Below are 13 crystals of three elements. For each, the density of states near the Fermi level and mean nearest-neighbour distance are given. The values come from PBEsol calculations in VASP.

```
crystal           structure  DOS within 0.2 eV of the Fermi level (states/eV per atom)  mean nearest-neighbour distance (Å)
ZnSn4O5                R-3m                                                       0.08                                2.413
B3SbN2                 P3m1                                                       0.17                                1.697
BaTaO3     cubic perovskite                                                       0.23                                2.205
Ga3Sb2N                P3m1                                                       0.25                                2.306
Pd4Si3Ge                 R3                                                       0.29                                2.547
YIr3B2               P6/mmm                                                       0.31                                2.363
Ga3SbP4                 R3m                                                       0.34                                2.384
BaZrAl6              P4/mmm                                                       0.39                                2.959
Al5CuAu4              P-6m2                                                       0.40                                2.647
LaCu4Pd                 R3m                                                       0.51                                2.612
Ta2Al5Rh             P4/mmm                                                       0.57                                2.718
Ta3Nb3Zn4              Amm2                                                       0.89                                2.524
TaAl2Co              I4/mmm                                                       1.00                                2.675
```

The mean nearest-neighbour distance and the density of states near the Fermi level tend to rise together. A larger mean nearest-neighbour distance usually comes with a higher density of states near the Fermi level. Compare BaZrAl6 and Ta3Nb3Zn4. The mean nearest-neighbour distance of BaZrAl6 is larger: 2.959 Å against 2.524 Å. But its density of states near the Fermi level is lower: 0.39 states/eV per atom against 0.89 states/eV per atom. ZnSn4O5 and Ga3Sb2N form a further exception. With 2.413 Å, ZnSn4O5 has a larger mean nearest-neighbour distance than Ga3Sb2N with 2.306 Å. But the density of states near the Fermi level of ZnSn4O5 is lower: 0.08 states/eV per atom for ZnSn4O5, 0.25 states/eV per atom for Ga3Sb2N. BaZrAl6 has the largest mean nearest-neighbour distance in the table, 2.959 Å. B3SbN2 has the smallest mean nearest-neighbour distance, 1.697 Å.